Crystals that contain titanium compared by band gap, effective electron mass and effective hole mass

For 7 crystals that contain titanium, the following table gives the band gap, effective electron mass and effective hole mass as calculated with RPBE in VASP. The structures used here come from an earlier relaxation with PBEsol. We did not calculate the mean atomic mass. It is simply worked out from the chemical formula.

| crystal | band gap (eV) | electron mass (mₑ) | hole mass (mₑ) | mean atomic mass (u) |
|---|---|---|---|---|
| CsTiCuN2 (P-4m2) | 0.6 | 0.6 | 1.4 | 54.5 |
| Ti2Sb2O7 (Fd-3m) | 2.0 | 0.7 | 1.5 | 41.0 |
| KTiCuN2 (P-4m2) | 1.2 | 0.9 | 1.6 | 35.7 |
| TiSiGeSnO8 (Imm2) | 1.9 | 1.5 | 1.6 | 32.9 |
| NaTiCuN2 (P-4m2) | 1.2 | 0.9 | 1.6 | 32.5 |
| TiNi4SiO8 (F-43m) | 1.0 | 1.9 | 1.6 | 31.3 |
| TiO2 (Pbca) | 2.4 | 1.6 | 1.5 | 26.6 |

Of all the crystals in the table, TiNi4SiO8 has the largest effective electron mass at 1.9 mₑ, while CsTiCuN2 has the smallest effective electron mass at 0.6 mₑ. If you sort the crystals by mean atomic mass, the effective electron mass generally falls as you go, if not at every single step. Not every crystal fits, though. TiSiGeSnO8 has a higher mean atomic mass than NaTiCuN2 (32.9 u against 32.5 u), yet a larger effective electron mass (1.5 mₑ against 0.9 mₑ). The mean effective electron mass is 1.4 mₑ among the 4 crystals that contain oxygen, compared with 0.8 mₑ among the rest. The mean atomic mass of TiSiGeSnO8, 32.9 u, is very close to that of NaTiCuN2, 32.5 u. Their effective electron mass is not: 1.5 mₑ for TiSiGeSnO8 and 0.9 mₑ for NaTiCuN2. Calculations of this kind do not tell us whether all of these crystals can actually be made. Some of them exist only on paper.